The values of mean nearest-neighbour distance and transverse speed of sound shown here for 9 crystals of space group Cmmm were obtained from calculations with PET-MAD-S 1.6, run in UPET.

```
crystal   mean nearest-neighbour distance (Å)  transverse speed of sound (km/s)
LuSc2F9                                2.0248                               3.3
W2MoSe9                                2.4456                               2.1
Al2CuRu                                2.5543                               3.8
WMoSi4                                 2.5784                               4.6
TiTaMo4                                2.7229                               2.9
WMo                                    2.7393                               2.8
Nb2WMo                                 2.7870                               2.4
Cd6Te5Se                               2.9548                               1.9
GaIn3Te4                               3.0672                               1.6
```

There is a general tendency for a higher transverse speed of sound to go with a smaller mean nearest-neighbour distance. A departure from this pattern is seen for TiTaMo4 and W2MoSe9. Their transverse speeds of sound are 2.9 km/s and 2.1 km/s, so TiTaMo4 has the higher transverse speed of sound, but the mean nearest-neighbour distances are 2.7229 Å and 2.4456 Å, so the mean nearest-neighbour distance of TiTaMo4 is larger.

Here, too, the tendency does not hold. For WMoSi4, the transverse speed of sound is higher than for LuSc2F9 (4.6 km/s and 3.3 km/s), whereas the mean nearest-neighbour distance is larger (2.5784 Å and 2.0248 Å). In transverse speed of sound, the table spans from GaIn3Te4, at 1.6 km/s, up to WMoSi4, at 4.6 km/s.